For 9 crystals of two elements, the table gives maximum atomic spin moment and Fermi velocity as calculated with vdW-DF in SIESTA. The crystal structures come from an earlier relaxation with PBE. Unlike the other columns, the mean atomic mass comes from the formula alone.

| crystal | max. spin moment of an atom (μB) | mean atomic mass (u) | mean Fermi velocity (×10⁵ m/s) |
|---|---|---|---|
| FePd (R-3m) | 2.96 | 81.13 | 3.729 |
| CoCu (WC type) | 1.58 | 61.24 | 3.253 |
| FeNi (P4/nmm) | 2.58 | 57.27 | 3.131 |
| CrPd3 (R-3m) | 1.68 | 92.81 | 3.129 |
| TiCo (CsCl type) | 0.76 | 53.40 | 3.102 |
| FePd3 (I4/mmm) | 3.32 | 93.78 | 3.076 |
| FePd3 (Fm-3m) | 3.37 | 93.78 | 3.039 |
| CrCo3 (R-3m) | 1.56 | 57.20 | 2.592 |
| MnCo3 (Pmmm) | 1.42 | 57.93 | 1.972 |

FePd3 (Fm-3m) has the largest maximum atomic spin moment, 3.37 μB, and TiCo the smallest, 0.76 μB. A higher mean atomic mass tends to go with a larger maximum atomic spin moment. One exception is CoCu. Its mean atomic mass is higher than that of FeNi, 61.24 u against 57.27 u, but its maximum atomic spin moment is smaller, 1.58 μB against 2.58 μB. Similar mean atomic mass does not mean similar maximum atomic spin moment: CrPd3 and FePd3 (Fm-3m) have 92.81 u and 93.78 u, but 1.68 μB and 3.37 μB. Averaged over the 4 crystals that contain iron, the maximum atomic spin moment is 3.06 μB, against 1.40 μB for the others.